## Calculated maximum atomic spin moment, distance to the site's neighbours and change in volume per atom of point defects in crystals that contain copper

We calculated the maximum atomic spin moment, distance to the site's neighbours and change in volume per atom of 12 point defects in crystals that contain copper with r2SCAN+rVV10, using the unnamed code, and collect the results in the table below.

| crystal | crystal structure | defect | max. spin moment of an atom (μB) | mean distance to neighbours (Å) | change in volume (%) |
|---|---|---|---|---|---|
| CuAu | P4/mmm | Mn-doped, cell of 32 atoms | 4.25 | 2.763 | 0.791 |
| GaCuSe2 | I-42d | Cr-doped, cell of 32 atoms | 3.95 | 2.515 | 1.417 |
| CuRh2Si | Heusler | Mn-doped, cell of 32 atoms | 3.91 | 2.536 | 0.651 |
| CuInS2 | I-42d | Cr-doped, cell of 40 atoms | 3.83 | 2.424 | 1.094 |
| Al3NiCuPt | R3m | Fe-doped, cell of 24 atoms | 3.18 | 2.726 | 0.814 |
| SrCuO2 | P4/mmm | Fe-doped, cell of 32 atoms | 2.92 | 1.884 | 0.418 |
| Cu | fcc | 6.25% V | 2.06 | 2.557 | 2.329 |
| InCuSe2 | I-42d | 25% Ni | 0.89 | 2.374 | -0.187 |
| CuPN2 | I-42d | Ni-doped, cell of 64 atoms | 0.88 | 2.067 | -0.073 |
| BaCu2O2 | I4_1/amd | Ni-doped, cell of 30 atoms | 0.88 | 1.811 | -0.132 |
| CuSiO3 | Pmma | 25% Al | 0.57 | 1.750 | -1.278 |
| GaCuO2 | Pna2_1 | Pb-doped, cell of 32 atoms | 0.34 | 2.611 | 3.760 |

- Values of the change in volume per atom span the interval between -1.278 %, found for CuSiO3 with 25% Al, and 3.760 %, found for Pb-doped GaCuO2.
- The change in volume per atom and the distance to the site's neighbours are positively correlated: where the change in volume per atom is larger, the distance to the site's neighbours is usually larger too.
- Comparing Cr-doped GaCuSe2 and Mn-doped CuAu shows a deviation from this behaviour, since Cr-doped GaCuSe2 combines a larger change in volume per atom (1.417 % against 0.791 %) with a distance to the site's neighbours that is smaller (2.515 Å against 2.763 Å).
- Cr-doped CuInS2 and Mn-doped CuRh2Si provide another counterexample, since Cr-doped CuInS2 combines the larger change in volume per atom of the two (1.094 % vs. 0.651 %) with a distance to the site's neighbours that is smaller than that of Mn-doped CuRh2Si (2.424 Å vs. 2.536 Å).